**Computed elastic constant C33 and elastic constant C12 of crystals that contain carbon**

The table lists the elastic constant C33 and elastic constant C12 of 12 crystals that contain carbon, calculated with MACE-MPA-0 in MACE.

<table>
<tr><th>crystal</th><th>structure</th><th>C33 (GPa)</th><th>C12 (GPa)</th></tr>
<tr><td>HfTaNb2C3</td><td>R3m</td><td>359.38</td><td>172.0</td></tr>
<tr><td>ZnSe3C</td><td>R-3c</td><td>46.58</td><td>39.6</td></tr>
<tr><td>Si4Ge2PbC3</td><td>P3m1</td><td>77.15</td><td>72.2</td></tr>
<tr><td>Si4SnC5</td><td>R3m</td><td>433.73</td><td>107.1</td></tr>
<tr><td>ZrNbSiC</td><td>R3m</td><td>186.57</td><td>103.6</td></tr>
<tr><td>Ca3NbAs2C</td><td>P-6m2</td><td>100.47</td><td>66.2</td></tr>
<tr><td>HfVCN</td><td>R3m</td><td>448.12</td><td>149.8</td></tr>
<tr><td>Zr3CN</td><td>R32</td><td>330.02</td><td>118.4</td></tr>
<tr><td>TiNbPC</td><td>P4/mmm</td><td>410.94</td><td>228.2</td></tr>
<tr><td>Ti6AlGaC2</td><td>P4/mmm</td><td>283.64</td><td>96.2</td></tr>
<tr><td>Mn6ZnHgCN</td><td>P4/mmm</td><td>224.46</td><td>82.5</td></tr>
<tr><td>V4GeSnC4</td><td>P3m1</td><td>169.18</td><td>152.8</td></tr>
</table>

In most cases, the crystal with the higher elastic constant C33 also has the higher elastic constant C12. Si4SnC5 and V4GeSnC4 go against this. Si4SnC5 has the higher elastic constant C33 (433.73 GPa against 169.18 GPa), yet its elastic constant C12 is lower: 107.1 GPa against 152.8 GPa. The elastic constant C12 is highest for TiNbPC (228.2 GPa) and lowest for ZnSe3C (39.6 GPa).